### How crystals that contain antimony compare: minimum direct gaps

Here are 7 crystals that contain antimony with their minimum direct gaps. None of these numbers were measured. They come from PBE+D3 calculations run in CP2K 2026.2. The crystal structures were relaxed beforehand with a different method, r2SCAN. No calculation went into the mean atomic mass. The formula determines it.

| crystal | structure | minimum direct gap (eV) | mean atomic mass (u) |
|---|---|---|---|
| Al2InSb3 | P3m1 | 0.68 | 89.01 |
| Al2InSb3 | Imm2 | 0.78 | 89.01 |
| Al2GaSb2As | Imm2 | 0.54 | 73.69 |
| Na3Sb | P6_3/mmc | 0.34 | 47.68 |
| AlSb | wurtzite | 1.00 | 74.37 |
| Li3Sb | P6_3/mmc | 1.84 | 35.65 |
| K3Sb | P6_3/mmc | 0.47 | 59.76 |

Li3Sb has the largest minimum direct gap in the table, at 1.84 eV. Na3Sb has the smallest, at 0.34 eV. Knowing the mean atomic mass of a crystal in this table tells you little about its minimum direct gap. Take the series Li3Sb 1.84 eV, Na3Sb 0.34 eV, K3Sb 0.47 eV. One element goes down its group, but the minimum direct gap follows no steady direction.